The table below lists the substitution energy and maximum gap near the Fermi level of 14 point defects in crystals that contain tin, all calculated with PBE+D3(BJ) in GPAW.

```
crystal,crystal structure,defect,substitution energy (eV),max. gap near the Fermi level (eV)
HfSn3SeS7,Pm,"In-doped, cell of 24 atoms",0.487,0.33
ZrSnSe3S,P3m1,"Br-doped, cell of 24 atoms",0.056,0.29
HfSnSeS3,P3m1,"Br-doped, cell of 24 atoms",0.250,0.53
Sn3SeS5,P3m1,"As-doped, cell of 36 atoms",1.849,0.49
SnS2,CdI2 type,"Bi-doped, −2.4% biaxial strain in the (0001) plane, cell of 27 atoms",1.540,0.72
ZrSnSe2S2,P3m1,"Br-doped, cell of 24 atoms",-0.159,0.41
HfSnS4,P-3m1,"Bi-doped, cell of 24 atoms",1.341,0.30
PtSn2Se4S2,Cm,"Br-doped, cell of 27 atoms",0.281,0.27
PtSnS4,P3m1,"In-doped, cell of 36 atoms",0.690,0.72
ZrSn2Se2S4,P3m1,"Hf-doped, cell of 36 atoms",0.024,0.50
HfSn4Se3S7,Cm,"Te-doped, cell of 30 atoms",0.571,0.33
SnSeS,P3m1,"Br-doped, cell of 27 atoms",-0.149,0.77
Sn2SeS3,P3m1,"Ga-doped, cell of 36 atoms",0.847,0.44
Sn4SeS7,Cm,"Br-doped, cell of 24 atoms",0.006,0.86
```

- Br-doped Sn4SeS7 has the largest maximum gap near the Fermi level in the table, at 0.86 eV. The smallest maximum gap near the Fermi level belongs to Br-doped PtSn2Se4S2, at 0.27 eV.
- Knowing the maximum gap near the Fermi level of a crystal here tells you little about its substitution energy.
- Among the 4 crystals that contain hafnium, the maximum gap near the Fermi level averages 0.37 eV, while the other crystals average 0.55 eV.

Each defect is neutral, and its energy is counted relative to the pure elements for any atoms added or removed.